The table below lists the defect formation energy, maximum atomic spin moment and gap between filled and empty levels of 9 point defects in crystals that contain boron. All values were calculated with PBE in VASP.

<table>
<tr><th>crystal</th><th>crystal structure</th><th>defect</th><th>defect formation energy (eV)</th><th>max. spin moment of an atom (μB)</th><th>gap between filled and empty levels (eV)</th></tr>
<tr><td>AlBN2</td><td>R3m</td><td>B vacancy, cell of 27 atoms</td><td>5.7</td><td>0.35</td><td>0.3</td></tr>
<tr><td>B2SbAs</td><td>P-4m2</td><td>Sb vacancy, cell of 31 atoms</td><td>4.8</td><td>0.15</td><td>0.0</td></tr>
<tr><td>BN</td><td>wurtzite</td><td>B vacancy, cell of 47 atoms</td><td>5.4</td><td>0.43</td><td>0.5</td></tr>
<tr><td>BPO4</td><td>I-4</td><td>B interstitial, cell of 31 atoms</td><td>4.2</td><td>0.32</td><td>0.7</td></tr>
<tr><td>BP</td><td>I-4m2</td><td>P vacancy, +1.6% biaxial strain in the (001) plane, cell of 31 atoms</td><td>5.7</td><td>0.09</td><td>0.0</td></tr>
<tr><td>Al6GaBP8</td><td>P-42m</td><td>P vacancy (next to 1 B), cell of 31 atoms</td><td>3.3</td><td>0.11</td><td>0.0</td></tr>
<tr><td>BaZnBO3F</td><td>P-6</td><td>F vacancy, cell of 27 atoms</td><td>5.4</td><td>0.10</td><td>0.4</td></tr>
<tr><td>LaCr2BO6</td><td>R32</td><td>Cr-on-La antisite, cell of 40 atoms</td><td>3.0</td><td>2.63</td><td>0.8</td></tr>
<tr><td>Na3BN2</td><td>P2_1/c</td><td>Na vacancy (11-fold site), cell of 23 atoms</td><td>1.9</td><td>0.11</td><td>0.0</td></tr>
</table>

The 3 crystals that contain oxygen have a mean gap between filled and empty levels of 0.6 eV, the others one of 0.1 eV. As a rule, where the maximum atomic spin moment is larger, the gap between filled and empty levels is larger too. The tendency does not hold for the Sb vacancy in B2SbAs compared with the F vacancy in BaZnBO3F. With 0.15 μB its maximum atomic spin moment is larger than the 0.10 μB of the F vacancy in BaZnBO3F, while its gap between filled and empty levels of 0.0 eV is smaller than 0.4 eV. The defect energies are given for neutral defects, with atoms exchanged with the pure elements.